The band gaps of 7 crystals of space group I-4 follow. They were calculated with GPAW 26.7.0, using HSE06@PBE. The geometries come from an earlier relaxation with PBE. The mass column needs no calculation. The formula fixes it.

```
crystal	mean atomic mass (u)	band gap (eV)
HfSi4GeN8	34	3.69
BaSrSnPbO6	65	1.34
ZnIn2Te4	115	1.44
Mg2SiSnP4	40	2.35
SrCaW2O8	52	6.07
Si9Pb	46	1.03
BaHfSnPbO6	74	4.67
```

Of all entries, SrCaW2O8 has the largest band gap: 6.07 eV. At the other end is Si9Pb, with 1.03 eV. In this table the band gap and the mean atomic mass show no clear relation. The mean band gap is 4.03 eV for the 3 crystals that contain oxygen, and 2.13 eV for the rest.